Crystals that contain oxygen: minimum direct gaps

This table covers 16 crystals that contain oxygen. It shows minimum direct gaps. These were computed with LDA, using Quantum ESPRESSO 7.5. The structures used here come from an earlier relaxation with PBEsol. Mean atomic mass comes from the formula alone. No calculation is needed.

```
crystal                   mean atomic mass (u)  minimum direct gap (eV)
BaSb2O6 (P-31m)                             53                      3.1
V2ZnO6 (C2)                                 29                      2.5
Na2O (antifluorite)                         21                      1.9
K2Na2I2O (I4/mmm)                           56                      1.3
KLaZr2O6 (Amm2)                             46                      3.4
TaInO4 (P2/c)                               60                      3.8
LaIn2SbO6 (P-3m1)                           59                      2.3
SrTiO3 (I4/mcm)                             37                      1.9
MgAs2O6 (Cmmm)                              30                      0.2
BaZrHfPbO6 (Pmmm)                           71                      3.6
BeO (wurtzite)                              13                      7.6
Nb2O5 (Cmmm)                                38                      2.2
LiScAs2O7 (C2)                              29                      3.7
BaCaZr2O6 (Imm2)                            46                      3.7
KTaO3 (cubic perovskite)                    54                      2.7
ScInO3 (R-3)                                42                      3.0
```

The largest minimum direct gap in the table belongs to BeO. The smallest belongs to MgAs2O6. There is no clear link between minimum direct gap and mean atomic mass in these data.